Data on crystals of 5 elements: mean nearest-neighbour distance and band gap

Calculations with r2SCAN in VASP 6.6.1 provided the mean nearest-neighbour distance and band gap for the 8 crystals of 5 elements in the following table.

```
crystal,structure,mean nearest-neighbour distance (Å),band gap (eV)
BaSr2Si6N2O12,P-3,1.760,5.385
SrHfTiPbO6,F-43m,2.146,3.038
SrNiWPbO6,F-43m,2.110,2.577
LaTiAlSnO6,F-43m,2.068,2.223
Zr2HfTiS6O2,C2,2.208,0.973
NaLaTaFeO6,F-43m,2.131,0.885
Al4NiCuRhRu,Pm,2.527,0.000
Ti4Ta2WMoSi8,Amm2,2.612,0.000
```

In general, a larger band gap goes with a smaller mean nearest-neighbour distance in this table, though not in every case. This does not hold for SrHfTiPbO6 and LaTiAlSnO6. The band gap of SrHfTiPbO6 is larger (3.038 eV against 2.223 eV), while its mean nearest-neighbour distance is larger (2.146 Å against 2.068 Å).